Values of estimated Vickers hardness, longitudinal speed of sound and transverse speed of sound for 10 crystals of four elements are given below. They were calculated with UPET at the PET-MAD-S 1.6 level.

```
crystal            estimated Vickers hardness (GPa)  longitudinal speed of sound (km/s)  transverse speed of sound (km/s)
AlGaIn4Sb6 (Cm)                                3.50                                 3.7                              2.07
Al2GaSb2As (Imm2)                              4.74                                 4.6                              2.64
Al2InBAs4 (P3m1)                               5.96                                 5.3                              2.95
AlGa2SbP2 (Cm)                                 6.07                                 5.3                              3.08
AlGa4As2P3 (R3m)                               6.79                                 5.6                              3.24
Al6Sb2AsP3 (Pm)                                5.72                                 5.9                              3.36
AlGa4P4N (Cm)                                  8.74                                 6.4                              3.78
Al2GaIn2N5 (Cm)                               14.11                                 7.3                              4.07
AlGaPN (Pmm2)                                 10.75                                 7.5                              4.27
Al3GaB2N6 (P31m)                              22.82                                10.6                              6.16
```

In most cases, the crystal with the higher transverse speed of sound also has the higher longitudinal speed of sound.

Whether every crystal here can be made is not shown by these calculations. Some are known only on paper.